Point defects in crystals that contain aluminium: outward shift of the neighbours and maximum shift of a host atom

I calculated the outward shift of the neighbours and maximum shift of a host atom of 19 point defects in crystals that contain aluminium with GFN1-xTB in tblite 0.8.0, and the table below lists the results.

```
crystal,crystal structure,defect,mean outward shift of neighbours (Å),max. shift of a host atom (Å)
Al3Ga2SbAs4,R3m,"As vacancy (site 1 of 4), cell of 29 atoms",-0.45,0.866
Al2Ga3InP6,Cm,"P vacancy (site 6 of 6), cell of 23 atoms",-0.07,0.387
Al2InAsP2,P3m1,"As-on-Al antisite (next to 3 As and 1 P), cell of 54 atoms",0.12,0.296
AlGa2As2P,I-4m2,"As-on-Al antisite, cell of 30 atoms",0.24,0.244
AlGa5As6,R3,"As-on-Ga antisite (site 1 of 3), cell of 24 atoms",0.14,0.244
AlGaInP3,P3m1,"In vacancy, cell of 23 atoms",-0.19,0.219
AlGa4As5,R3m,"Ga vacancy (site 1 of 4), cell of 39 atoms",-0.15,0.185
Al3As2P,Imm2,"Al vacancy (next to 2 As and 2 P), cell of 29 atoms",-0.12,0.173
Al2Ga3SbAs4,R3m,"Sb-on-As antisite (site 4 of 4), cell of 30 atoms",0.14,0.172
Al3Ga2In2P7,I-4m2,"In-on-Ga antisite, cell of 28 atoms",0.14,0.164
AlP,Imm2,"P-on-Al antisite, +0.8% biaxial strain in the (110) plane, cell of 32 atoms",0.06,0.147
AlIn2P3,P3m1,"Al vacancy, cell of 23 atoms",0.07,0.144
Al2Ga4As3P3,Pm,"Al-on-Ga antisite (next to 2 As and 2 P), cell of 24 atoms",-0.06,0.072
GaAlAs2,I-42d,"Ga-on-Al antisite, cell of 40 atoms",0.07,0.069
Al2Ga2AsP3,Pm,"Al-on-Ga antisite (site 4 of 4), cell of 32 atoms",-0.06,0.068
Al5GaAs3P3,P3m1,"As-on-P antisite (site 3 of 3), cell of 48 atoms",0.05,0.067
AlGa3O6,R3,"Al-on-Ga antisite (site 3 of 3), cell of 40 atoms",-0.04,0.058
Al4AsP3,I-42m,"P-on-As antisite, −0.5% biaxial strain in the (001) plane, cell of 40 atoms",-0.05,0.054
Al3GaP4,P-43m,"P-on-Ga antisite, cell of 32 atoms",-0.01,0.007
```

Knowing the maximum shift of a host atom of a crystal in this table tells me little about its outward shift of the neighbours. Of all entries, the As vacancy in Al3Ga2SbAs4 comes out with the largest maximum shift of a host atom (0.866 Å), while the P-on-Ga antisite in Al3GaP4 has the smallest (0.007 Å).